# Calculated maximum atomic spin moments of crystals of two elements

Listed below are the maximum atomic spin moments of 19 crystals of two elements. The numbers come from calculations with LAK as the method and VASP as the code. Structural relaxation was not part of these runs. It had been done before, with PBE. The column of mean atomic mass comes from the formula, not from the calculations.

| crystal | structure | max. spin moment of an atom (μB) | mean atomic mass (u) |
|---|---|---|---|
| RuRe | CsCl type | 1.2 | 143.6 |
| NiPt | P2 | 1.1 | 126.9 |
| CoIr | NiAs type | 2.2 | 125.6 |
| MnW | Cmmm | 3.0 | 119.4 |
| V2Te3 | R-3 | 2.2 | 96.9 |
| NiPd3 | Cu3Au type | 1.1 | 94.5 |
| Fe3Pt | Cu3Au type | 3.1 | 90.7 |
| CoPd | P-3m1 | 2.1 | 82.7 |
| CoPd | WC type | 2.2 | 82.7 |
| MnPd | P4/mmm | 4.1 | 80.7 |
| Ni7Pt | Fm-3m | 1.0 | 75.7 |
| Fe2Mo | P6_3/mmc | 2.7 | 69.2 |
| MnSe | rock salt | 4.4 | 67.0 |
| FeAs | Pnma | 2.1 | 65.4 |
| Ni3Cu | Cu3Au type | 0.7 | 59.9 |
| Fe3Ni2 | C2/m | 2.9 | 57.0 |
| MnFe3 | P4/mmm | 3.2 | 55.6 |
| TiCo | CsCl type | 1.5 | 53.4 |
| NiO | R-3m | 1.6 | 37.3 |

In these data the mean atomic mass does not follow the maximum atomic spin moment in any evident way. The largest maximum atomic spin moment in this set belongs to MnSe (4.4 μB) and the smallest to Ni3Cu (0.7 μB).